### Computed formation energies for a set of crystals of space group Cmm2

The following table contains calculated values of formation energies for 11 crystals of space group Cmm2. The calculations were carried out in GPAW with r2SCAN. Unlike the other values, the mean atomic mass is not a calculated result. It is taken from the formula.

| crystal | mean atomic mass (u) | formation energy (eV/atom) |
|---|---|---|
| Cs4Au4I7Br5 | 130 | −1.055 |
| Zr2Ta5NbSi4 | 108 | −0.645 |
| Mg3Zn3Cd2Te8 | 95 | −0.741 |
| NbMo | 94 | −0.068 |
| Ta2WMoSi8 | 72 | −0.369 |
| Mg3Zn3Cd2Se8 | 70 | −1.048 |
| Hf2NbFeO8 | 53 | −3.046 |
| TaFeO4 | 50 | −2.460 |
| Mg3Zn3Cd2S8 | 47 | −1.196 |
| Si5GeC2 | 30 | 0.311 |
| V2MoO8 | 30 | −2.268 |

The formation energy ranges from −3.046 eV/atom for Hf2NbFeO8 to 0.311 eV/atom for Si5GeC2. From these values, no clear connection between formation energy and mean atomic mass can be drawn.